Calculated effective electron mass, band gap and formation energy of crystals of space group I-4

We calculate the effective electron mass, band gap and formation energy of 13 crystals of space group I-4 with PBEsol, using CP2K 2026.2, and collect the results in the table below. You do not need a calculation for the mean atomic mass, since the formula already gives it. The results do not show whether all of these crystals can be made. Some are known only from calculations.

| crystal | electron mass (mₑ) | mean atomic mass (u) | band gap (eV) | formation energy (eV/atom) |
|---|---|---|---|---|
| LiZnPTe4 | 0.68 | 87.67 | 0.30 | -0.247 |
| Mg2GeSnP4 | 0.13 | 45.48 | 1.32 | -0.275 |
| LiZnPSe4 | 0.99 | 59.88 | 1.36 | -0.449 |
| LiZnPS4 | 1.38 | 33.08 | 2.45 | -0.693 |
| AlGaHgS4 | 0.21 | 60.79 | 1.74 | -0.746 |
| Mg2SiSnN4 | 0.26 | 31.43 | 2.24 | -0.809 |
| Zr5SiN8 | 2.12 | 42.59 | 1.54 | -1.447 |
| WMoPb2O8 | 1.13 | 68.52 | 2.71 | -1.943 |
| SnSiO4 | 0.59 | 35.13 | 3.38 | -1.945 |
| SiGeO4 | 0.54 | 27.45 | 4.71 | -2.137 |
| YV2InO8 | 1.85 | 36.13 | 1.93 | -2.540 |
| ZrHfGe2O8 | 0.80 | 45.25 | 4.00 | -2.652 |
| Ba2WMoO8 | 1.77 | 56.87 | 4.15 | -2.664 |

The band gap ranges from 0.30 eV for LiZnPTe4 up to 4.71 eV for SiGeO4. The formation energy and the band gap mostly move in opposite directions: where the formation energy is higher, the band gap is usually smaller. LiZnPS4 and Zr5SiN8 go against the tendency. The formation energy of LiZnPS4 is higher (-0.693 eV/atom, compared with -1.447 eV/atom), and still its band gap is larger: 2.45 eV compared with 1.54 eV. The trend also fails for WMoPb2O8 and YV2InO8. Here WMoPb2O8 reaches a higher formation energy than YV2InO8 does (-1.943 eV/atom and -2.540 eV/atom), while the band gap of WMoPb2O8 is larger than that of YV2InO8 (2.71 eV and 1.93 eV). Averaged over the 6 crystals that contain oxygen, the band gap comes to 3.48 eV. The other crystals give a mean of 1.56 eV.